Computed mean nearest-neighbour distance and surface energy in films with (0001) faces

Shown below are 8 films with (0001) faces with their mean nearest-neighbour distance and surface energy. All values were calculated with CHGNet 0.3.0 using the chgnet package.

```
crystal,crystal structure,film,mean nearest-neighbour distance (Å),surface energy (J/m²)
Tl(0001),hcp,5.6 Å,3.39,0.17
Ir(0001),hcp,20.0 Å,2.69,1.70
TaGe2(0001),P6_222,11.4 Å,2.67,0.75
Cu(0001),P6_3/mmc,6.2 Å,2.53,0.87
Co3Ir(0001),P6_3/mmc,6.2 Å,2.49,1.46
VSi2(0001),P6_422,8.4 Å,2.48,0.83
Ni(0001),hcp,8.0 Å,2.47,1.72
SiO2(0001),P3_221,7.4 Å,1.59,2.15
```

The mean nearest-neighbour distance and the surface energy broadly move in opposite directions: where the mean nearest-neighbour distance is larger, the surface energy is mostly lower. One counterexample is Ir(0001), whose mean nearest-neighbour distance of 2.69 Å is larger than that of VSi2(0001) (2.48 Å), although its surface energy, 1.70 J/m², is higher than the 0.83 J/m² of VSi2(0001). Of the crystals in the table, Tl(0001) has the largest mean nearest-neighbour distance at 3.39 Å, and SiO2(0001) has the smallest, at 1.59 Å. Although their mean nearest-neighbour distance is almost identical, at 2.48 Å for VSi2(0001) and 2.47 Å for Ni(0001), the two differ clearly in surface energy, with 0.83 J/m² and 1.72 J/m².